**Table of band gap on the k-point mesh, maximum atomic spin moment and formation energy for crystals of space group Cccm**

The calculations used PBE+U as implemented in VASP 6.6.1. They were carried out for 16 crystals of space group Cccm. The table gives the resulting band gap on the k-point mesh, maximum atomic spin moment and formation energy. Zero stands for any gap under 0.1 eV.

```
crystal      gap on the k-point mesh (eV)  max. spin moment of an atom (μB)  formation energy (eV/atom)
RbNiAgO2                             0.00                               1.8                      -0.849
RbTlNiO2                             0.00                               1.8                      -0.919
RbCoAgO2                             0.17                               2.6                      -0.969
CsTlCoO2                             0.00                               2.6                      -1.031
KFeAgO2                              0.16                               4.0                      -1.112
RbK3Ni2O4                            1.21                               1.7                      -1.147
KNaNiO2                              1.61                               1.8                      -1.301
BaEu2Zr2Te7                          0.00                               6.8                      -1.382
RbLiNiO2                             2.45                               1.7                      -1.421
KNaCoO2                              1.36                               2.6                      -1.437
EuAl2Se4                             2.54                               6.7                      -1.525
CsNaMnO2                             1.79                               4.5                      -1.645
KNaMnO2                              1.52                               4.5                      -1.691
EuAl2S4                              2.91                               6.7                      -1.732
Eu3Hf2S7                             0.40                               6.7                      -2.046
BaFeBO4                              3.23                               4.2                      -2.651
```

In most pairs of crystals, the one with the higher formation energy has the smaller band gap on the k-point mesh. RbLiNiO2 does not fit this pattern when set beside Eu3Hf2S7. Its formation energy is higher, -1.421 eV/atom against -2.046 eV/atom. Its band gap on the k-point mesh is larger, 2.45 eV against 0.40 eV. Split the table into the 3 crystals that contain silver and the others. The mean band gap on the k-point mesh is 0.11 eV in the first group. It is 1.46 eV in the second.